Results for films with (001) faces: work function and surface energy

Each of the 17 films with (001) faces below was calculated with PBEsol in GPAW, and the table gives the resulting work function and surface energy.

| crystal | crystal structure | film | work function (eV) | surface energy (J/m²) |
|---|---|---|---|---|
| BaPb(001) | Cmcm | 14.4 Å | 2.99 | 0.53 |
| Hf2NbN3(001) | Cmcm | 4.5 Å | 3.17 | 1.56 |
| ZrSi2(001) | Fddd | 8.9 Å | 3.39 | 1.88 |
| Nb5Se2S2(001) | C2/m | 6.9 Å | 3.61 | 0.93 |
| ZrSi(001) | Cmcm | 9.4 Å | 3.64 | 2.02 |
| ZrPtSi(001) | Pnma | 18.8 Å | 3.97 | 2.61 |
| Mo(001) | bcc | 4.7 Å | 4.15 | 3.80 |
| In(001) | fcc | 7.0 Å | 4.23 | 0.45 |
| W(001) | Pm-3n | 5.7 Å | 4.24 | 3.74 |
| GeSn3(001) | C2/c | 6.0 Å | 4.31 | 0.45 |
| IrSn4(001) | Ccce | 9.5 Å | 4.31 | 1.08 |
| Ni3Sn2Sb2(001) | C2/m | 15.3 Å | 4.48 | 0.87 |
| CoIrSi2(001) | P2_1 | 9.2 Å | 4.73 | 1.81 |
| TaP4(001) | C2/c | 11.1 Å | 4.91 | 1.17 |
| Pd2Pt3(001) | C2/m | 8.7 Å | 5.02 | 2.04 |
| Rh(001) | fcc | 9.5 Å | 5.21 | 2.75 |
| IrWO4(001) | P2_1/c | 5.2 Å | 5.96 | 0.76 |

In this table the work function and the surface energy show no clear relation. The largest work function in the set belongs to IrWO4(001) at 5.96 eV, the smallest to BaPb(001) at 2.99 eV.